The following table gives the density, Fermi velocity and volume per atom for 11 crystals that contain lithium. These values come from PBEsol calculations carried out in GPAW.

<table>
<tr><th>crystal</th><th>density (g/cm³)</th><th>mean Fermi velocity (×10⁵ m/s)</th><th>volume per atom (Å³)</th></tr>
<tr><td>LiIr3 (Imm2)</td><td>17.99</td><td>4.34</td><td>13.46</td></tr>
<tr><td>LiRh (WC type)</td><td>6.95</td><td>4.36</td><td>13.12</td></tr>
<tr><td>Li2PdSb (F-43m)</td><td>6.41</td><td>8.09</td><td>15.67</td></tr>
<tr><td>LiNi2Si (Heusler)</td><td>6.09</td><td>5.19</td><td>10.39</td></tr>
<tr><td>Li2CdAg (F-43m)</td><td>5.76</td><td>9.29</td><td>16.87</td></tr>
<tr><td>Li2CdSn (P-6m2)</td><td>4.97</td><td>8.84</td><td>20.48</td></tr>
<tr><td>LiMgSb (half-Heusler)</td><td>4.04</td><td>5.74</td><td>20.97</td></tr>
<tr><td>LiMgSn (half-Heusler)</td><td>3.88</td><td>8.38</td><td>21.41</td></tr>
<tr><td>Li2Sn (antifluorite)</td><td>3.22</td><td>6.54</td><td>22.82</td></tr>
<tr><td>LiAl2Cu (P-3m1)</td><td>2.76</td><td>9.25</td><td>18.75</td></tr>
<tr><td>LiMg (WC type)</td><td>1.23</td><td>8.20</td><td>21.10</td></tr>
</table>

Crystals with a larger volume per atom tend to have a lower density. Compared with LiNi2Si, LiIr3 has a larger volume per atom (13.46 Å³ against 10.39 Å³) but a higher density (17.99 g/cm³ against 6.09 g/cm³), contrary to the trend. Heavier atoms make LiIr3 the denser of the two. With a mean atomic mass of 145.90 u against 38.10 u for LiNi2Si, it is denser despite the larger volume per atom. Li2Sn has the largest volume per atom in the table, and LiNi2Si has the smallest volume per atom. Crystals that contain tin, 3 in number, have a mean volume per atom of 21.57 Å³, whereas the others have one of 16.29 Å³.